Below are 6 crystals of space group P4/mbm. The volume per atom, formation energy and net spin moment per atom outside the frozen 4f shells shown for them are PBE results from VASP 6.6.1.

| crystal | volume per atom (Å³) | formation energy (eV/atom) | net moment per atom, without frozen 4f (μB) |
|---|---|---|---|
| Sm2Mn2Pb | 23.79 | -0.002 | 1.233 |
| Nd2MgNi2 | 21.77 | -0.305 | 0.000 |
| Sm2CdNi2 | 20.93 | -0.394 | 0.000 |
| Tb2InNi2 | 20.16 | -0.509 | 0.000 |
| SmCd2Fe9 | 14.86 | 0.102 | 1.788 |
| TbIn2Ni9 | 13.62 | -0.220 | 0.122 |

Now compare the formation energy with the net spin moment per atom outside the frozen 4f shells. Crystals whose formation energy is higher mostly have a larger net spin moment per atom outside the frozen 4f shells too. This is a tendency, not a strict rule. Group the crystals. The 3 that contain samarium have a mean net spin moment per atom outside the frozen 4f shells of 1.007 μB. The remaining ones have a mean of 0.041 μB.